Calculations with PBEsol in the unnamed plane-wave code provided the electron–phonon coupling constant, density of states near the Fermi level and volume per atom of the 15 crystals of three elements listed here.

| crystal | electron–phonon coupling λ | DOS within 0.2 eV of the Fermi level (states/eV per atom) | volume per atom (Å³) |
|---|---|---|---|
| Na2PdH2 (I4/mmm) | 0.14 | 0.1 | 14.0 |
| ZrHfC2 (P4/mmm) | 0.17 | 0.1 | 12.5 |
| ZrHf3C4 (Cmmm) | 0.18 | 0.1 | 12.3 |
| ZrHfC2 (P4/nmm) | 0.17 | 0.1 | 12.5 |
| TiTa2C3 (P-3m1) | 0.58 | 0.3 | 10.6 |
| Al3CuRu2 (Cmmm) | 0.31 | 0.3 | 13.0 |
| TiMoSi4 (C2/m) | 0.28 | 0.3 | 13.6 |
| TiSiGe (Fdd2) | 0.28 | 0.4 | 14.6 |
| LaGa3Pt (I4mm) | 0.51 | 0.5 | 19.6 |
| MgPt2W (P4/mmm) | 0.37 | 0.5 | 15.3 |
| Zr4CN2 (I4/mmm) | 0.57 | 0.5 | 13.9 |
| LaSi2Ge2 (P-3m1) | 0.87 | 0.6 | 21.1 |
| TiTa3Si2 (Fmm2) | 0.41 | 0.6 | 15.6 |
| V2AlC (R-3m) | 0.44 | 0.8 | 11.9 |
| TiMoN (I4_1md) | 0.97 | 0.8 | 11.8 |

The largest electron–phonon coupling constant belongs to TiMoN (0.97). The smallest belongs to Na2PdH2 (0.14). As a tendency, the density of states near the Fermi level is higher for the crystals with a larger electron–phonon coupling constant. TiTa2C3 and MgPt2W run against this tendency. The electron–phonon coupling constant is 0.58 for TiTa2C3 and 0.37 for MgPt2W, but the density of states near the Fermi level of TiTa2C3, 0.3 states/eV per atom, is lower than that of MgPt2W, 0.5 states/eV per atom. Zr4CN2 is also an exception: its electron–phonon coupling constant is larger than that of TiTa3Si2 (0.57 against 0.41), yet its density of states near the Fermi level is lower (0.5 states/eV per atom against 0.6 states/eV per atom). Of the crystals in the table, 3 contain hafnium. Their mean electron–phonon coupling constant is 0.17, while the others average 0.48.